The table below gives calculated defect formation energy and density of states near the Fermi level for 12 point defects in crystals that contain iron, obtained with PBEsol as implemented in Quantum ESPRESSO 7.5.

| crystal | crystal structure | defect | defect formation energy (eV) | DOS within 0.4 eV of the Fermi level (states/eV per atom) |
|---|---|---|---|---|
| CaFe2As2 | I4/mmm | Ca vacancy, cell of 24 atoms | 3.1 | 0.681 |
| FePtSi4 | R-3m | Si vacancy (3-fold site), cell of 23 atoms | 2.4 | 0.474 |
| Al6Fe | Cmcm | Fe vacancy, cell of 27 atoms | 1.1 | 0.414 |
| FeRu2Sn | Heusler | Fe-on-Sn antisite, cell of 32 atoms | 1.1 | 0.793 |
| CaFe2AsP | I4mm | As-on-P antisite, cell of 25 atoms | 1.0 | 0.561 |
| BaAl9FeNi | P-6m2 | Ni interstitial, cell of 25 atoms | 0.4 | 0.308 |
| Fe6NiPt | P4/mmm | Ni-on-Pt antisite, cell of 32 atoms | 0.4 | 0.954 |
| AlFe3H | Pm-3m | H vacancy, cell of 39 atoms | 0.2 | 0.704 |
| ZrFe2 | cubic Laves | Fe-on-Zr antisite, cell of 24 atoms | 0.2 | 0.922 |
| Fe | bcc | H interstitial, cell of 33 atoms | 0.1 | 0.854 |
| FeCo | Cmmm | Fe-on-Co antisite, cell of 32 atoms | -0.2 | 0.876 |
| MnFeCo3Ni3 | R-3m | Fe-on-Mn antisite, cell of 32 atoms | -0.3 | 1.054 |

- The values of density of states near the Fermi level span from 0.308 states/eV per atom (the Ni interstitial in BaAl9FeNi) up to 1.054 states/eV per atom (the Fe-on-Mn antisite in MnFeCo3Ni3).
- In most cases, the entries with a higher defect formation energy are those with a lower density of states near the Fermi level.
- One counter-example is the Ca vacancy in CaFe2As2, whose defect formation energy of 3.1 eV is higher than the 0.4 eV of the Ni interstitial in BaAl9FeNi. Even so, its density of states near the Fermi level is higher, at 0.681 states/eV per atom compared with 0.308 states/eV per atom.
- The 3 crystals that contain aluminium have a mean density of states near the Fermi level of 0.475 states/eV per atom. For the remaining entries the mean is 0.797 states/eV per atom.

The defects are treated as neutral. Atoms added or removed are taken from or returned to the pure elements.